Computed volume per atom, Poisson's ratio and longitudinal speed of sound of crystals that contain beryllium

This table holds 9 crystals that contain beryllium. Its columns give the volume per atom, Poisson's ratio and longitudinal speed of sound. All values came from MACE-MPA-0 calculations in MACE.

\begin{tabular}{lrrrr}
\hline
crystal & structure & volume per atom (Å³) & Poisson's ratio & longitudinal speed of sound (km/s) \\
\hline
Be3CoO4 & Amm2 & 8.49 & 0.3255 & 8.11 \\
Be2AlGa3O8 & Pm & 11.37 & 0.3264 & 7.36 \\
Be3CuS4 & P-43m & 15.53 & 0.3193 & 6.34 \\
BeCoNiGe & F-43m & 10.46 & 0.3514 & 6.02 \\
BeAg2SiO4 & Pc & 11.63 & 0.3488 & 5.43 \\
Be2GeSnAs4 & I-4 & 21.47 & 0.2668 & 4.78 \\
ZnBe3Cd2Te3Se3 & P31m & 25.22 & 0.2945 & 4.20 \\
ZnBeCdSe3 & P3m1 & 23.54 & 0.3243 & 4.14 \\
Zn2BeHgTe4 & Pm & 29.59 & 0.3096 & 3.53 \\
\hline
\end{tabular}

A higher Poisson's ratio generally went with a smaller volume per atom. This was a tendency, not a strict rule. BeAg2SiO4 went against this. Its Poisson's ratio was higher than that of Be3CoO4 (0.3488 against 0.3255). Yet its volume per atom was larger: 11.63 Å³ against 8.49 Å³.

Zn2BeHgTe4 was another exception. Its Poisson's ratio was higher than that of Be2GeSnAs4 (0.3096 against 0.2668). Yet its volume per atom was larger than that of Be2GeSnAs4 (29.59 Å³ against 21.47 Å³). The Poisson's ratio ranged from 0.2668 for Be2GeSnAs4 to 0.3514 for BeCoNiGe. The Poisson's ratio was almost equal for Be3CoO4 (0.3255) and ZnBeCdSe3 (0.3243). The volume per atom was not: 8.49 Å³ and 23.54 Å³. Among the crystals that contain oxygen, 3 in all, the Poisson's ratio averaged 0.3336. The remaining crystals averaged 0.3110.